The effective electron mass and minimum direct gap below were calculated for 11 crystals of space group P3m1 with PBEsol, using SIESTA. Before these calculations, each structure was relaxed with r2SCAN. Unlike the other columns, mean atomic mass is taken from the formula rather than calculated.

| crystal | mean atomic mass (u) | electron mass (mₑ) | minimum direct gap (eV) |
|---|---|---|---|
| Hg2Pb4SeS5 | 122 | 0.1 | 0.564 |
| La2YSc3O9 | 43 | 1.9 | 3.110 |
| MgCd2Hg3S6 | 87 | 0.1 | 0.391 |
| Mg4Hg2SeS5 | 61 | 0.1 | 0.572 |
| HfSi3O8 | 33 | 0.8 | 4.939 |
| ZrSi3C4 | 28 | 1.3 | 1.136 |
| Al2Ga6AsP7 | 48 | 0.3 | 1.292 |
| Lu2YSc3O9 | 48 | 1.4 | 3.787 |
| MgZnO2 | 30 | 0.3 | 2.360 |
| Si3SnO8 | 28 | 1.0 | 3.253 |
| Pb2SeS | 131 | 0.3 | 1.211 |

- The 4 entries that contain sulfur average 0.1 mₑ in effective electron mass, against 1.0 mₑ for all other entries.
- The minimum direct gap is mostly larger where the effective electron mass is larger.
- Compare La2YSc3O9 with HfSi3O8. With 1.9 mₑ, La2YSc3O9 has the larger effective electron mass (against 0.8 mₑ), yet its minimum direct gap of 3.110 eV is smaller than the 4.939 eV of HfSi3O8.